### Density of states near the Fermi level and net spin moment per atom of single layers

Below are calculated density of states near the Fermi level and net spin moment per atom for 15 single layers. Method: PBEsol, program: CP2K.

```json
[
  {"crystal": "NiTe", "DOS within 0.2 eV of the Fermi level (states/eV per atom)": 1.056, "net moment per atom (μB)": 0.060},
  {"crystal": "FeICl", "DOS within 0.2 eV of the Fermi level (states/eV per atom)": 0.810, "net moment per atom (μB)": 1.333},
  {"crystal": "FeRuSeC", "DOS within 0.2 eV of the Fermi level (states/eV per atom)": 0.756, "net moment per atom (μB)": 0.393},
  {"crystal": "FeRuTeC", "DOS within 0.2 eV of the Fermi level (states/eV per atom)": 0.721, "net moment per atom (μB)": 0.429},
  {"crystal": "V3Se4S2", "DOS within 0.2 eV of the Fermi level (states/eV per atom)": 0.601, "net moment per atom (μB)": 0.125},
  {"crystal": "VWSe4", "DOS within 0.2 eV of the Fermi level (states/eV per atom)": 0.567, "net moment per atom (μB)": 0.092},
  {"crystal": "V2SeS3", "DOS within 0.2 eV of the Fermi level (states/eV per atom)": 0.517, "net moment per atom (μB)": 0.258},
  {"crystal": "MnFeP2O6", "DOS within 0.2 eV of the Fermi level (states/eV per atom)": 0.451, "net moment per atom (μB)": 0.900},
  {"crystal": "Cr3Se4", "DOS within 0.2 eV of the Fermi level (states/eV per atom)": 0.438, "net moment per atom (μB)": 1.429},
  {"crystal": "VS2", "DOS within 0.2 eV of the Fermi level (states/eV per atom)": 0.434, "net moment per atom (μB)": 0.292},
  {"crystal": "HfVSeS3", "DOS within 0.2 eV of the Fermi level (states/eV per atom)": 0.407, "net moment per atom (μB)": 0.172},
  {"crystal": "VSeS", "DOS within 0.2 eV of the Fermi level (states/eV per atom)": 0.398, "net moment per atom (μB)": 0.294},
  {"crystal": "Hf2MoSnS8", "DOS within 0.2 eV of the Fermi level (states/eV per atom)": 0.380, "net moment per atom (μB)": 0.064},
  {"crystal": "MnBrO", "DOS within 0.2 eV of the Fermi level (states/eV per atom)": 0.353, "net moment per atom (μB)": 1.333},
  {"crystal": "MnFeP2Te6", "DOS within 0.2 eV of the Fermi level (states/eV per atom)": 0.315, "net moment per atom (μB)": 0.472}
]
```

I don't see any clear relation between net spin moment per atom and density of states near the Fermi level in this table. Of all the crystals here, NiTe has the smallest net spin moment per atom, 0.060 μB, and Cr3Se4 the largest, 1.429 μB. For the 6 crystals that contain sulfur, the net spin moment per atom averages 0.201 μB. The others average 0.716 μB.